Listed below are 14 crystals of space group C222 together with their lattice parameter c, maximum zone-centre phonon frequency without LO shift, volume per atom and minimum optical phonon frequency, as calculated with PBE using VASP.

| crystal | c (Å) | max. phonon at Γ, no LO shift (cm⁻¹) | volume per atom (Å³) | min. optical phonon at Γ (cm⁻¹) |
|---|---|---|---|---|
| TiC2O6 | 5.398 | 1195.83 | 11.62 | −97.88 |
| Si2CO6 | 5.284 | 1237.95 | 11.82 | −141.09 |
| HfSi2O6 | 6.016 | 1128.29 | 17.23 | −57.63 |
| ZrTi2O6 | 6.500 | 938.05 | 21.87 | 14.92 |
| TiTa2Si6 | 6.604 | 405.64 | 14.50 | 102.19 |
| Si2SnO6 | 5.913 | 1145.22 | 16.56 | −79.25 |
| ZrHfSi2O8 | 5.304 | 867.45 | 11.60 | 105.13 |
| Ta2WSi6 | 6.558 | 418.22 | 14.32 | 121.91 |
| MgZn3Cd2O6 | 4.796 | 520.08 | 13.76 | 77.57 |
| CuAuSn8 | 6.532 | 146.91 | 25.47 | 30.21 |
| Hf2GeO6 | 6.531 | 953.16 | 22.18 | −28.86 |
| ZrTa2Si6 | 6.695 | 391.99 | 15.26 | 92.35 |
| NbSi2O6 | 6.279 | 1092.85 | 16.72 | 39.16 |
| Ge2SnO6 | 6.178 | 968.76 | 18.78 | −110.49 |

The maximum zone-centre phonon frequency without LO shift and the minimum optical phonon frequency tend to move in opposite directions: where the maximum zone-centre phonon frequency without LO shift is higher, the minimum optical phonon frequency is mostly lower. The trend does not hold for ZrHfSi2O8 and CuAuSn8. Although the maximum zone-centre phonon frequency without LO shift of ZrHfSi2O8 is higher, at 867.45 cm⁻¹ compared with 146.91 cm⁻¹, its minimum optical phonon frequency is higher: 105.13 cm⁻¹ against 30.21 cm⁻¹. The minimum optical phonon frequency ranges from −141.09 cm⁻¹ for Si2CO6 to 121.91 cm⁻¹ for Ta2WSi6. Following common practice, the table gives imaginary phonon frequencies as negative numbers, and their presence means the structure is not stable in this form.